The density, band gap and volume per atom in the following table were computed in VASP with r2SCAN, for 10 crystals that contain magnesium.

| crystal | structure | density (g/cm³) | band gap (eV) | volume per atom (Å³) |
|---|---|---|---|---|
| Mg3TeSe2 | P6_3mc | 3.47 | 2.4 | 28.6 |
| MgCd2Se2S | P2_1 | 4.54 | 2.0 | 26.7 |
| Mg3ZnSe2S2 | P3m1 | 3.18 | 2.7 | 23.5 |
| Mg3HgS4 | P3m1 | 3.56 | 1.7 | 23.4 |
| MgZnCdS3 | P3m1 | 3.67 | 2.3 | 22.5 |
| Mg2SeS | C2/c | 3.50 | 2.8 | 18.9 |
| MgCdGe2O4 | P4mm | 4.79 | 0.6 | 15.0 |
| Mg3Zn3SeO5 | R32 | 4.54 | 1.4 | 13.0 |
| Mg3SeO2 | P-3m1 | 4.03 | 0.0 | 12.6 |
| MgHgO2 | Pmmn | 8.61 | 0.0 | 12.4 |

Of all the crystals here, Mg3TeSe2 has the largest volume per atom (28.6 Å³), while MgHgO2 has the smallest (12.4 Å³). Looking down the columns, the crystals with the larger volume per atom usually also have the larger band gap.

Compare MgCd2Se2S and Mg2SeS: the volume per atom is larger for MgCd2Se2S (26.7 Å³, against 18.9 Å³), but the band gap is smaller (2.0 eV, against 2.8 eV). Taking the 4 crystals that contain oxygen on their own, their volume per atom averages 13.2 Å³, against 23.9 Å³ for the rest.